# Band gaps of crystals of space group R-3m

For 12 crystals of space group R-3m, the band gaps were calculated with PBE0@PBE using GPAW, and the results are collected in the table below. Note on method: the structures were relaxed with PBEsol ahead of, and independently of, the calculations reported here. Mean atomic masses are included for reference. They are fixed by the composition and do not come from the calculations.

| crystal | band gap (eV) | mean atomic mass (u) |
|---|---|---|
| YTlTe2 | 1.49 | 137 |
| LiAlO2 | 9.05 | 16 |
| Ba3P2O8 | 7.89 | 46 |
| LuTlSe2 | 1.99 | 134 |
| Li2HCl | 5.80 | 13 |
| Pb2TeS | 1.37 | 144 |
| NaAlO2 | 7.45 | 20 |
| SiGe | 1.54 | 50 |
| Cs2CdPbF6 | 5.22 | 70 |
| LiSbS2 | 1.99 | 48 |
| K2BrCl | 6.62 | 48 |
| RbBiF4 | 6.91 | 62 |

Crystals with a larger band gap tend, on the whole, to have a lower mean atomic mass. An exception is Ba3P2O8 compared with Li2HCl: although the band gap of Ba3P2O8 is larger (7.89 eV against 5.80 eV), its mean atomic mass is higher (46 u against 13 u). The 3 crystals that contain oxygen have a mean band gap of 8.13 eV, against 3.66 eV for the rest. The band gap ranges from 1.37 eV for Pb2TeS up to 9.05 eV for LiAlO2.